For 9 crystals of space group Pmm2, the band gaps were calculated with SCAN using VASP 6.6.1, and the results are collected in the following table. All structures had first been relaxed using PBEsol, and these calculations start from the relaxed geometries. The mean atomic mass is not a result of the calculations. It follows directly from the chemical formula.

| crystal | band gap (eV) | mean atomic mass (u) |
|---|---|---|
| MnFeCoPt | 0.00 | 91 |
| AlInSbAs | 0.39 | 85 |
| Zn3SbP | 0.00 | 70 |
| HfSi3Ge3C | 0.00 | 62 |
| KGaSeO | 0.00 | 51 |
| Sr2HfTiO6 | 2.79 | 50 |
| Ca2NbBiO6 | 1.78 | 48 |
| YSc3In2N6 | 1.51 | 45 |
| Nb2O5 | 1.77 | 38 |

If the table is divided into the 4 crystals that contain oxygen and the others, the mean band gap of the two groups is 1.58 eV and 0.38 eV respectively. As a rule, though not without exceptions, the crystals whose band gap is larger are those whose mean atomic mass is lower. Not every pair follows this rule. With 0.39 eV against 0.00 eV, AlInSbAs has a larger band gap than KGaSeO, but its mean atomic mass is higher: 85 u compared with 51 u.